Each of the 11 films with (110) faces that contain cobalt in this table has its work function and density of states near the Fermi level given, calculated with PBEsol in VASP 6.6.1. The crystal structures were relaxed beforehand with PBE, a different method from the one used here.

| crystal | crystal structure | film | work function (eV) | DOS within 0.2 eV of the Fermi level (states/eV per atom) |
|---|---|---|---|---|
| CdCo2Si(110) | P4/mmm | 3.9 Å | 4.622 | 2.0 |
| FeCo2Ge(110) | Heusler | 8.1 Å | 4.808 | 0.6 |
| CoNiMo2(110) | Pmmm | 4.3 Å | 4.919 | 1.3 |
| Al2CoRh(110) | P4/mmm | 4.2 Å | 4.780 | 0.9 |
| BeCo(110) | CsCl type | 11.0 Å | 5.030 | 1.0 |
| GaCo(110) | CsCl type | 6.1 Å | 4.886 | 1.0 |
| CoSi(110) | CsCl type | 13.8 Å | 4.902 | 0.7 |
| TiCo(110) | CsCl type | 12.7 Å | 4.185 | 0.9 |
| CoSi2(110) | fluorite | 5.7 Å | 4.908 | 0.5 |
| AlCo(110) | CsCl type | 10.1 Å | 4.938 | 0.6 |
| FeCo(110) | CsCl type | 8.0 Å | 4.944 | 0.7 |

The density of states near the Fermi level ranges from 0.5 states/eV per atom for CoSi2(110) up to 2.0 states/eV per atom for CdCo2Si(110). The density of states near the Fermi level and the work function vary here without any clear connection.